So far, 16 tellurium-doped crystals have been calculated with r2SCAN+rVV10 in the unnamed code, and their distance to the site's neighbours and change in volume per atom are listed in the table.

```
crystal,crystal structure,defect,mean distance to neighbours (Å),change in volume (%)
GeO2,Pbcn,"Te-doped, cell of 24 atoms",2.1013,6.7
GaN,zinc blende,"Te-doped, cell of 32 atoms",2.2443,3.8
GaSb,zinc blende,"Te-doped, cell of 32 atoms",2.9905,3.8
TaS2,R3m,"Te-doped, cell of 24 atoms",2.7820,2.7
V2Se,P4/nmm,"Te-doped, cell of 24 atoms",2.7383,2.6
GeSe,Pnma,"Te-doped, cell of 32 atoms",2.8412,2.3
CaP,P-62m,"Te-doped, cell of 36 atoms",2.7377,2.0
Sn,diamond,"Te-doped, cell of 32 atoms",2.9903,1.7
In2O3,R-3c,"Te-doped, cell of 40 atoms",2.1866,1.6
GaP,zinc blende,"Te-doped, cell of 54 atoms",2.6339,1.2
SrHBr,P4/nmm,"Te-doped, cell of 48 atoms",3.2538,1.2
CuInS2,I-42d,"Te-doped, cell of 32 atoms",2.7341,1.1
Cu2ZnSnSe4,I-4,"Te-doped, cell of 32 atoms",2.7372,1.0
Al2AsP,Pm,"Te-doped, cell of 48 atoms",2.6599,0.7
ScZrAgSe4,Imma,"Te-doped, cell of 56 atoms",2.8362,0.7
Cs2SnCl6,Fm-3m,"Te-doped, cell of 36 atoms",2.5535,0.6
```

As far as this table goes, knowing the distance to the site's neighbours says little about the change in volume per atom.